In this example, UPET 0.3.1 and PET-OMat-S were used to calculate the maximum zone-centre phonon frequency without LO shift, formation energy and elastic constant C33 for 15 crystals of space group R3m, and the results are collected in the table below. The column with the mean atomic mass is worked out from the formula and is not an output of the calculations.

\begin{tabular}{lrrrr}
\hline
crystal & max. phonon at Γ, no LO shift (cm⁻¹) & mean atomic mass (u) & formation energy (eV/atom) & C33 (GPa) \\
\hline
CrAgSeS & 285.3 & 67.7 & -0.35 & 90 \\
VGaGeC & 749.6 & 51.3 & 0.45 & 177 \\
TaSi7C8 & 883.3 & 29.6 & -0.17 & 472 \\
ZrVSiC & 603.5 & 45.6 & -0.51 & 256 \\
SrTiNi2P2 & 331.6 & 52.5 & -0.74 & 131 \\
ZnCdSe2 & 197.7 & 83.9 & -0.64 & 92 \\
Cd4Te2SeS & 248.6 & 102.0 & -0.52 & 69 \\
Ge5Sn2C & 561.9 & 76.6 & 0.31 & 134 \\
Al2In3Sb4As & 303.5 & 96.0 & -0.12 & 84 \\
Al2Co2Cu & 356.0 & 47.1 & 0.01 & 248 \\
RbYBr2Cl2 & 236.0 & 67.5 & -2.13 & 26 \\
SiGeSn3 & 350.1 & 91.4 & 0.09 & 93 \\
Li2IBr & 332.2 & 55.2 & -1.50 & 27 \\
Co3NiRu & 263.9 & 67.3 & 0.11 & 370 \\
CdSnTe3 & 149.1 & 122.8 & -0.19 & 60 \\
\hline
\end{tabular}

As a general pattern, the elastic constant C33 tends to be higher where the maximum zone-centre phonon frequency without LO shift is higher. Some crystals may not follow it. Not every pair follows it. Compare SiGeSn3 and Co3NiRu: the maximum zone-centre phonon frequency without LO shift of SiGeSn3 is 350.1 cm⁻¹, that of Co3NiRu is 263.9 cm⁻¹, but for the elastic constant C33 we find 93 GPa for SiGeSn3 and 370 GPa for Co3NiRu, so the elastic constant C33 of SiGeSn3 is lower. On average, the elastic constant C33 is 274 GPa for the 3 crystals that contain silicon and 126 GPa for the remaining ones.